### Density and mean nearest-neighbour distance of crystals that contain phosphorus

The table holds density and mean nearest-neighbour distance for 10 crystals that contain phosphorus. The values come from PBEsol calculations run in VASP.

| crystal | structure | density (g/cm³) | mean nearest-neighbour distance (Å) |
|---|---|---|---|
| AlP | zinc blende | 2.351 | 2.3691 |
| Al7GaP8 | R3m | 2.573 | 2.3664 |
| Al4AsP2N | R3m | 2.929 | 2.2063 |
| Al2AsP | Cm | 3.066 | 2.3920 |
| Al8SbAs3P4 | R3m | 3.183 | 2.4060 |
| MgGeAsP | I2_12_12_1 | 3.627 | 2.4142 |
| Ga3In5P8 | C2 | 4.772 | 2.4309 |
| CdHgAs2P2 | C2 | 6.233 | 2.4161 |
| Zn2Pb2As3P | R3m | 6.526 | 2.5072 |
| Sr2Au2AsP | P-6m2 | 8.010 | 2.7756 |

Where the density is higher, the mean nearest-neighbour distance is mostly larger too. An exception: Al4AsP2N, with density 2.929 g/cm³, has a mean nearest-neighbour distance of 2.2063 Å, while AlP, with density 2.351 g/cm³, has 2.3691 Å. So Al4AsP2N has the higher density, but its mean nearest-neighbour distance is smaller. Mean nearest-neighbour distance ranges from 2.2063 Å for Al4AsP2N to 2.7756 Å for Sr2Au2AsP.